# Calculated mean nearest-neighbour distance and density of crystals that contain barium

For 8 crystals that contain barium, the table gives mean nearest-neighbour distance and density. The values come from PET-OMat-S calculations that I run in UPET. Unlike the other columns, the mean atomic mass follows directly from the formula.

```
crystal,structure,mean nearest-neighbour distance (Å),density (g/cm³),mean atomic mass (u)
BaCaRe2H18,P-3m1,1.783,4.521,26
BaLa2ZrO6,P2_1/c,2.223,5.715,60
BaSrCoNiO5,Pmmm,2.088,5.777,47
Ba2ZrTiO6,Cmcm,2.200,5.994,51
Ba2Mg3Hf2Co2,P2/m,2.823,6.046,91
BaAgAs,P6_3/mmc,2.970,6.210,107
Ba2TiSnO6,P4/mmm,2.193,6.411,54
BaHfTe3,Pnma,3.002,6.660,140
```

As a rule, though not a strict one, a crystal with a larger mean nearest-neighbour distance also has a higher mean atomic mass. Compare Ba2ZrTiO6 with Ba2TiSnO6. The mean nearest-neighbour distance is 2.200 Å for Ba2ZrTiO6 and 2.193 Å for Ba2TiSnO6. The mean atomic mass is 51 u and 54 u. So Ba2ZrTiO6 has the larger mean nearest-neighbour distance and yet the lower mean atomic mass. BaCaRe2H18 has the smallest mean nearest-neighbour distance, 1.783 Å, and BaHfTe3 the largest, 3.002 Å.